### Table of band gaps for crystals that contain hafnium

Calculated band gaps of 11 crystals that contain hafnium. Method revPBE, program SIESTA. Prior structure relaxation: PBE. Mean atomic mass comes from the formula alone.

```
crystal      structure  mean atomic mass (u)  band gap (eV)
Hf3SnO8          P-4m2                 65.18           2.42
Zr2HfGeSe8       P-42m                 88.78           0.15
Sr2HfPbO6       P4/mmm                 65.69           1.46
ZrHfO4            P2_1                 55.62           3.69
HfMoCN             R3m                 75.11           0.00
BaHfSO2           P4mm                 75.98           2.82
Hf3Mo3Si2C4      P-3m1                 77.29           0.00
HfRuN2           P-3m1                 76.89           0.00
BaHfAl2O6         Imm2                 46.58           3.93
HfAl2PbO6          R32                 53.56           2.43
HfSi2PbO8         Pmmm                 47.49           0.20
```

Mostly, a crystal with a larger band gap has a lower mean atomic mass. For BaHfSO2 the band gap is larger than for HfSi2PbO8 (2.82 eV, 0.20 eV), but the mean atomic mass is higher (75.98 u, 47.49 u). Mean band gap: 2.42 eV for the 7 crystals that contain oxygen, 0.04 eV for the rest.